Crystals that contain lanthanum: volume per atom and maximum zone-centre phonon frequency without LO shift

This table gives calculated values of the volume per atom and maximum zone-centre phonon frequency without LO shift for 17 crystals that contain lanthanum. The calculations were carried out with r2SCAN in the unnamed code.

```
crystal             volume per atom (Å³)  max. phonon at Γ, no LO shift (cm⁻¹)
LaB6 (Pm-3m)                        10.2                               1257.77
La2MnCoO6 (R-3)                     11.6                                635.50
La2CdSiO6 (R-3)                     12.3                                733.35
CaLa2SiO6 (R-3)                     12.4                                736.80
KLaHf2O6 (Amm2)                     13.9                                780.39
LaMgBN (P4/nmm)                     15.8                               1064.01
LaPd2Si3 (P6/mmm)                   17.2                                331.96
LaBi2ClO4 (P4/mmm)                  17.9                                517.22
LaRu2As2 (I4/mmm)                   19.1                                276.79
LaPd2Ge2 (I4/mmm)                   19.5                                217.51
LaPd2As2 (P4/mmm)                   19.9                                200.07
LaFeSi (P4/nmm)                     20.1                                384.44
LaN (wurtzite)                      21.9                                387.65
LaGa2 (I4_1/amd)                    23.8                                236.10
LaInSe3 (Pnma)                      26.9                                194.44
LaNbSe4 (I4_1/a)                    28.8                                303.24
LaSb (rock salt)                    35.3                                116.83
```

In this set, LaSb stands at the top in volume per atom, with 35.3 Å³, and LaB6 at the bottom, with 10.2 Å³. The maximum zone-centre phonon frequency without LO shift and the volume per atom tend to move in opposite directions: most crystals with a higher maximum zone-centre phonon frequency without LO shift have a smaller volume per atom. Not every pair follows this rule. With 1064.01 cm⁻¹ against 635.50 cm⁻¹, LaMgBN has a higher maximum zone-centre phonon frequency without LO shift than La2MnCoO6, but its volume per atom is larger: 15.8 Å³ compared with 11.6 Å³. Averaged over the 5 crystals that contain oxygen, the volume per atom is 13.6 Å³. For the remaining crystals the mean is 21.5 Å³.